## Calculated outward shift of the neighbours and maximum shift of a host atom of point defects in crystals that contain gallium

The outward shift of the neighbours and maximum shift of a host atom of 15 point defects in crystals that contain gallium have been calculated with r2SCAN, using the unnamed code. The results are collected in the following table.

```
crystal      crystal structure                                                                                                defect  mean outward shift of neighbours (Å)  max. shift of a host atom (Å)
AlGaPN                    P3m1  Ga-on-P antisite (next to 3 Al and 1 Ga), +0.8% biaxial strain in the (0001) plane, cell of 32 atoms                                  0.07                          0.094
Al2Ga4InP7                 R3m                                                      Ga-on-P antisite (site 4 of 7), cell of 42 atoms                                  0.08                          0.128
AlGaAg2Se4                 I-4                                                     Al-on-Ag antisite (site 2 of 2), cell of 40 atoms                                  0.11                          0.130
Ga3Pt2                   P-3m1                                                            Ga vacancy (6-fold site), cell of 29 atoms                                  0.00                          0.136
Ga4InCu3O8                Pmm2                                                             O vacancy (site 2 of 4), cell of 31 atoms                                 -0.04                          0.152
GaAlP2                     R3m                                             Al-on-P antisite (next to 3 Ga and 1 P), cell of 28 atoms                                  0.14                          0.160
AlGa2N3                 P6_3mc                                                   N vacancy (next to 3 Al and 1 Ga), cell of 47 atoms                                 -0.03                          0.165
GaInBiAs                   R3m                                                                   Bi-on-As antisite, cell of 28 atoms                                  0.20                          0.218
AlGaBAs3                  P3m1                                                                          Ga vacancy, cell of 23 atoms                                 -0.18                          0.255
Ga2AsP                      Pm                                                             P vacancy (site 2 of 3), cell of 23 atoms                                 -0.08                          0.317
Al2Ga5Sb7                 Imm2                                                                          Al vacancy, cell of 27 atoms                                 -0.27                          0.381
AlGa3Sb2P2                  Cm                                                                          Al vacancy, cell of 31 atoms                                 -0.14                          0.385
Ga4AsP3                   Amm2                                                             P vacancy (site 2 of 2), cell of 31 atoms                                 -0.12                          0.451
GaIn4Sb3As2                 Cm                                                            In vacancy (site 4 of 4), cell of 29 atoms                                 -0.44                          0.586
Ga2In4As3P3                 Cm                                                  As vacancy (next to 3 Ga and 1 In), cell of 35 atoms                                 -0.15                          0.942
```

The largest maximum shift of a host atom in the table is found for the As vacancy in Ga2In4As3P3 (0.942 Å), the smallest for the Ga-on-P antisite in AlGaPN (0.094 Å). A tendency is seen for the outward shift of the neighbours to fall as the maximum shift of a host atom rises: a larger maximum shift of a host atom mostly goes with a smaller outward shift of the neighbours. One exception is given by the Bi-on-As antisite in GaInBiAs, whose maximum shift of a host atom (0.218 Å) is larger than that of the Ga-on-P antisite in AlGaPN (0.094 Å) while its outward shift of the neighbours (0.20 Å) is larger than that of the Ga-on-P antisite in AlGaPN (0.07 Å). Among the crystals, 6 contain arsenic. Their mean maximum shift of a host atom is 0.461 Å, against 0.192 Å for the remainder.